Here we give the band gaps of 8 crystals that contain magnesium. The values come from revPBE calculations in SIESTA. We did not relax the structures again. They had been relaxed with PBE before. Note one point about the mean atomic mass. It is taken from the formula, not calculated.

```json
[
  {"crystal": "Mg3ZnS4 (Cmmm)", "band gap (eV)": 1.5, "mean atomic mass (u)": 33.32},
  {"crystal": "MgHgC2O6 (R-3)", "band gap (eV)": 2.3, "mean atomic mass (u)": 34.49},
  {"crystal": "MgIrP2 (R3m)", "band gap (eV)": 0.0, "mean atomic mass (u)": 69.62},
  {"crystal": "MgZnSn2O6 (R3)", "band gap (eV)": 1.9, "mean atomic mass (u)": 42.31},
  {"crystal": "MgRhP2 (R3m)", "band gap (eV)": 0.0, "mean atomic mass (u)": 47.29},
  {"crystal": "ScAlMgO4 (R3m)", "band gap (eV)": 4.3, "mean atomic mass (u)": 22.89},
  {"crystal": "Mg4HfSiO8 (C2/m)", "band gap (eV)": 3.3, "mean atomic mass (u)": 30.84},
  {"crystal": "MgZnGe2O6 (R3)", "band gap (eV)": 2.8, "mean atomic mass (u)": 33.09}
]
```

Split the table in two. The 5 crystals that contain oxygen have a mean band gap of 2.9 eV. The remaining ones average 0.5 eV. The mean atomic mass and the band gap tend to move in opposite ways. A higher mean atomic mass usually comes with a smaller band gap. Compare MgHgC2O6 and Mg3ZnS4: mean atomic mass 34.49 u and 33.32 u, band gap 2.3 eV and 1.5 eV. Here the crystal with the higher mean atomic mass has the larger band gap, against the trend.